### Crystals that contain platinum compared by density of states near the Fermi level, degree of spin polarisation near the Fermi level and maximum atomic spin moment

For this comparison I took 6 crystals that contain platinum and calculated their density of states near the Fermi level, degree of spin polarisation near the Fermi level and maximum atomic spin moment with LDA, using the unnamed code. The atomic positions and cells had been relaxed with PBE before I ran these calculations. Unlike the other values, the mean atomic mass comes straight from the chemical formula.

```
crystal   structure  mean atomic mass (u)  DOS within 0.2 eV of the Fermi level (states/eV per atom)  degree of spin polarisation (%)  max. spin moment of an atom (μB)
Mn5Pt2Re     P4/mmm                   106                                                        0.8                              9.7                             2.827
Co2PdPt        Pmmm                   105                                                        1.3                             70.6                             1.882
Ni2PdPt        Pmmm                   105                                                        1.6                             60.4                             0.755
Ni2Pt        I4/mmm                   104                                                        1.7                             67.0                             0.703
Fe2PdPt        Pmmm                   103                                                        0.7                             48.7                             2.909
MnFe2Pt        Pmm2                    90                                                        0.9                              7.6                             3.209
```

As a rule of thumb, the maximum atomic spin moment and the degree of spin polarisation near the Fermi level pull in opposite directions here: where the maximum atomic spin moment is larger, the degree of spin polarisation near the Fermi level tends to be lower. Co2PdPt and Ni2PdPt break the pattern. With 1.882 μB, Co2PdPt has the larger maximum atomic spin moment (against 0.755 μB for Ni2PdPt), while its degree of spin polarisation near the Fermi level of 70.6 % is higher than the 60.4 % of Ni2PdPt. Averaging the degree of spin polarisation near the Fermi level gives 59.9 % for the 3 crystals that contain palladium and 28.1 % for all the others.